The table below lists the distance to the site's neighbours and density of states near the Fermi level of 10 point defects in crystals that contain molybdenum, all calculated with r2SCAN in VASP 6.6.1.

```
crystal     crystal structure                      defect  mean distance to neighbours (Å)  DOS within 0.4 eV of the Fermi level (states/eV per atom)
GaMo2C               P6_3/mmc                       25% N                           2.0987                                                      0.589
MoN                  P6_3/mmc                       25% O                           2.2888                                                      0.552
W3Mo5N8                 P-6m2                     12.5% S                           2.4747                                                      0.465
MoB2                   P6/mmm  Al-doped, cell of 24 atoms                           2.0094                                                      0.460
WMo7N8                   P2/m                     12.5% O                           2.2510                                                      0.457
TaMoC2                  P-6m2   O-doped, cell of 48 atoms                           2.2618                                                      0.437
WMoN2                  Pmc2_1                      25% Ta                           2.1945                                                      0.383
TiMo3C2N2               P-3m1                     12.5% O                           2.1985                                                      0.367
Hf3Ti2MoN6                 Pm                    8.33% Cl                           2.5104                                                      0.287
NbMoN2                   Pmm2                       25% C                           2.2080                                                      0.234
```

No clear tendency linked the density of states near the Fermi level to the distance to the site's neighbours among these crystals. Of the crystals in the table, GaMo2C with 25% N had the highest density of states near the Fermi level (0.589 states/eV per atom) and NbMoN2 with 25% C the lowest density of states near the Fermi level (0.234 states/eV per atom).